## Calculated net spin moments per atom of crystals that contain iron

The table lists the net spin moments per atom of 9 crystals that contain iron, calculated with PBEsol in CP2K. The column for mean atomic mass reflects only the formula of each crystal, not any calculated property.

| crystal | structure | mean atomic mass (u) | net moment per atom (μB) |
|---|---|---|---|
| FePt | CsCl type | 125.46 | 1.73 |
| Fe9AuSn2 | Cmmm | 78.08 | 1.79 |
| Ba2Fe4P3Br3 | Amm2 | 69.22 | 0.92 |
| FeCo6 | R-3 | 58.49 | 1.77 |
| FeCoNi2 | P4mm | 58.04 | 1.40 |
| MnFeCoNi5 | Pmm2 | 57.90 | 1.35 |
| Fe2Ni | cubic Laves | 56.79 | 1.58 |
| KLaTaFeO6 | P4mm | 51.08 | 0.39 |
| AlFe2B2 | Cmmm | 32.06 | 0.53 |

On the whole, the net spin moment per atom increases with the mean atomic mass, though the trend admits exceptions. Take Ba2Fe4P3Br3 and Fe2Ni. The mean atomic mass of Ba2Fe4P3Br3 is higher, 69.22 u against 56.79 u, but its net spin moment per atom, 0.92 μB, is smaller than that of Fe2Ni, 1.58 μB. Fe9AuSn2 shows the largest net spin moment per atom in the table (1.79 μB), while KLaTaFeO6 shows the smallest net spin moment per atom (0.39 μB).